Here is what I got for 15 crystals of three elements. The table lists their mean nearest-neighbour distance, formation energy and density, all calculated with SCAN in VASP 6.6.1.

| crystal | mean nearest-neighbour distance (Å) | formation energy (eV/atom) | density (g/cm³) |
|---|---|---|---|
| Si6GeSn (P-42m) | 2.402 | 0.10 | 3.4 |
| BaTiS3 (P4mm) | 2.544 | -1.90 | 4.1 |
| Zr2Si3C5 (P3m1) | 1.956 | -0.15 | 4.3 |
| ZrCdS3 (R-3c) | 2.501 | -1.28 | 4.4 |
| B5Sb2P3 (R3m) | 2.002 | 0.02 | 4.6 |
| ZrGeO4 (I-4m2) | 1.930 | -2.71 | 5.1 |
| SiGe4C3 (P-43m) | 2.083 | 0.59 | 5.1 |
| Na2PtF6 (P-3m1) | 2.062 | -2.26 | 5.5 |
| Zn2TeSe (R3m) | 2.498 | -0.60 | 5.5 |
| CsZnF3 (cubic perovskite) | 2.278 | -2.75 | 5.7 |
| ScGaN2 (R-3m) | 2.166 | -1.16 | 5.7 |
| ZrMoSi2 (R-3m) | 2.542 | -0.21 | 5.9 |
| WMoO6 (C2/m) | 1.894 | -2.13 | 6.1 |
| SiGe10Pb (P1) | 2.497 | 0.21 | 6.1 |
| SrHfO3 (P4mm) | 2.205 | -3.73 | 7.6 |

The mean nearest-neighbour distance tells you little about the formation energy in this table. I don't see a consistent pattern. The mean nearest-neighbour distance ranges from 1.894 Å for WMoO6 up to 2.544 Å for BaTiS3. With a mean nearest-neighbour distance of 2.083 Å for SiGe4C3 and 2.062 Å for Na2PtF6, the two are close, yet the formation energy comes out at 0.59 eV/atom and -2.26 eV/atom.